Calculated outward shift of the neighbours, maximum shift of a host atom and defect formation energy of niobium vacancies

This table contains outward shift of the neighbours, maximum shift of a host atom and defect formation energy of 9 niobium vacancies. The values come from PET-OMat-S calculations run in UPET.

| crystal | crystal structure | defect | mean outward shift of neighbours (Å) | max. shift of a host atom (Å) | defect formation energy (eV) |
|---|---|---|---|---|---|
| NbCu3Se2S2 | Cmm2 | Nb vacancy, cell of 31 atoms | −0.148 | 0.26 | 5.4 |
| TaNb2CN2 | P-6m2 | Nb vacancy, +1.5% biaxial strain in the (0001) plane, cell of 23 atoms | 0.116 | 0.14 | 4.9 |
| Ta2Nb4C3 | Cm | Nb vacancy (site 1 of 4), cell of 26 atoms | 0.065 | 0.07 | 4.1 |
| TaNb2P3 | Cm | Nb vacancy (site 4 of 4), cell of 35 atoms | −0.035 | 0.07 | 3.7 |
| Ta3NbC4 | Pm-3m | Nb vacancy, cell of 31 atoms | −0.018 | 0.05 | 3.5 |
| Ta3Nb2VN6 | P3 | Nb vacancy (6-fold site), cell of 35 atoms | 0.044 | 0.15 | 3.4 |
| Nb | I4/mmm | Nb vacancy, +1.5% biaxial strain in the (001) plane, cell of 31 atoms | −0.025 | 0.10 | 2.6 |
| Nb12Al3In | Pmmm | Nb vacancy (site 4 of 5), cell of 31 atoms | −0.016 | 0.11 | 2.0 |
| Nb6BiSb | Pm-3 | Nb vacancy, cell of 31 atoms | 0.004 | 0.11 | 1.8 |

The Nb vacancy in NbCu3Se2S2 has the highest defect formation energy, at 5.4 eV. The Nb vacancy in Nb6BiSb has the lowest, at 1.8 eV. In this table, defect formation energy and maximum shift of a host atom appear unrelated.